Calculated Debye temperature, elastic constant C13 and maximum zone-centre phonon frequency without LO shift for crystals of space group P-3m1

Below are 7 crystals of space group P-3m1. Their Debye temperature, elastic constant C13 and maximum zone-centre phonon frequency without LO shift come from PBE calculations carried out in VASP 6.6.1.

```json
[
  {"crystal": "CaCd2As2", "elastic Debye temperature (K)": 259.1, "C13 (GPa)": 27.2, "max. phonon at Γ, no LO shift (cm⁻¹)": 178},
  {"crystal": "MgZn2N2", "elastic Debye temperature (K)": 474.8, "C13 (GPa)": 80.4, "max. phonon at Γ, no LO shift (cm⁻¹)": 418},
  {"crystal": "AlIn2N3", "elastic Debye temperature (K)": 560.2, "C13 (GPa)": 83.5, "max. phonon at Γ, no LO shift (cm⁻¹)": 585},
  {"crystal": "Sc2GaN3", "elastic Debye temperature (K)": 673.7, "C13 (GPa)": 89.4, "max. phonon at Γ, no LO shift (cm⁻¹)": 632},
  {"crystal": "Al3Ni2Rh", "elastic Debye temperature (K)": 397.7, "C13 (GPa)": 96.5, "max. phonon at Γ, no LO shift (cm⁻¹)": 338},
  {"crystal": "Ru2W", "elastic Debye temperature (K)": 326.5, "C13 (GPa)": 150.3, "max. phonon at Γ, no LO shift (cm⁻¹)": 208},
  {"crystal": "HfMoN2", "elastic Debye temperature (K)": 607.3, "C13 (GPa)": 177.0, "max. phonon at Γ, no LO shift (cm⁻¹)": 544}
]
```

A higher maximum zone-centre phonon frequency without LO shift tends to go with a higher Debye temperature in this table. AlIn2N3 and HfMoN2 go against this tendency: AlIn2N3 has the higher maximum zone-centre phonon frequency without LO shift (585 cm⁻¹ against 544 cm⁻¹), yet its Debye temperature, 560.2 K, is lower than that of HfMoN2, 607.3 K.

Of all entries, Sc2GaN3 has the highest Debye temperature (673.7 K) and CaCd2As2 has the lowest (259.1 K). Of the crystals listed, 4 contain nitrogen. Their mean Debye temperature is 579.0 K, compared with 327.8 K for the others.